Results for crystals of space group I4/mmm: volume per atom and formation energy

The table lists the volume per atom and formation energy of 8 crystals of space group I4/mmm, calculated with PBE in VASP 6.6.1. The mean atomic mass in the table was obtained from the chemical formula and was not a result of the calculations.

```
crystal,volume per atom (Å³),mean atomic mass (u),formation energy (eV/atom)
Sr3Hf2O7,14.95,61.0,-3.276
Lu2Sc2As3P,21.52,86.9,-1.424
Ba2ZrTe4,39.50,125.2,-1.297
Ge4SnO5,18.18,48.9,-0.890
Hf2Mo3N5,10.87,71.5,-0.803
YFe2Sb2,20.89,88.8,-0.216
PrIn8Co4,19.27,99.6,-0.015
Mn4Be8Pd,10.15,30.6,0.092
```

The mean atomic mass tended to be higher where the volume per atom was larger, with some exceptions. The trend was broken by Lu2Sc2As3P and PrIn8Co4: although the volume per atom was larger for Lu2Sc2As3P (21.52 Å³) than for PrIn8Co4 (19.27 Å³), the mean atomic mass of Lu2Sc2As3P was lower, at 86.9 u against 99.6 u. The largest volume per atom in the set belonged to Ba2ZrTe4, at 39.50 Å³, while Mn4Be8Pd had the smallest volume per atom, at 10.15 Å³.